## Results for crystals of space group P3m1: density and mean nearest-neighbour distance

This table gives calculated values, not measured ones: the density and mean nearest-neighbour distance of 13 crystals of space group P3m1, obtained with SevenNet-l3i5 in SevenNet 0.13.0. The mean atomic mass in the table follows from the formula and is not a calculated result.

| crystal | density (g/cm³) | mean nearest-neighbour distance (Å) | mean atomic mass (u) |
|---|---|---|---|
| Sc2GaN3 | 4.080 | 2.040 | 34 |
| Si3Ge2Sn | 4.066 | 2.451 | 58 |
| HfSi2Ge2C | 6.353 | 2.244 | 65 |
| LaY2TiO6 | 5.660 | 2.241 | 46 |
| NbWSi3C5 | 6.006 | 1.934 | 42 |
| Li2BrCl | 2.284 | 2.435 | 32 |
| HfSiC2 | 7.205 | 1.986 | 58 |
| ZnPbTe2 | 5.914 | 2.798 | 132 |
| In3AsN2 | 6.288 | 2.266 | 75 |
| In2AsP | 4.967 | 2.609 | 84 |
| Zn2HgTe2Se | 6.153 | 2.630 | 111 |
| ScGaN2 | 4.483 | 1.999 | 36 |
| AlGa3In2Sb6 | 5.138 | 2.724 | 100 |

The table shows a tendency for the mean nearest-neighbour distance to increase along with the mean atomic mass. HfSiC2 departs from this tendency: its mean atomic mass is higher than that of Li2BrCl (58 u against 32 u), yet its mean nearest-neighbour distance is smaller (1.986 Å against 2.435 Å). The largest mean nearest-neighbour distance belongs to ZnPbTe2 (2.798 Å), the smallest to NbWSi3C5 (1.934 Å).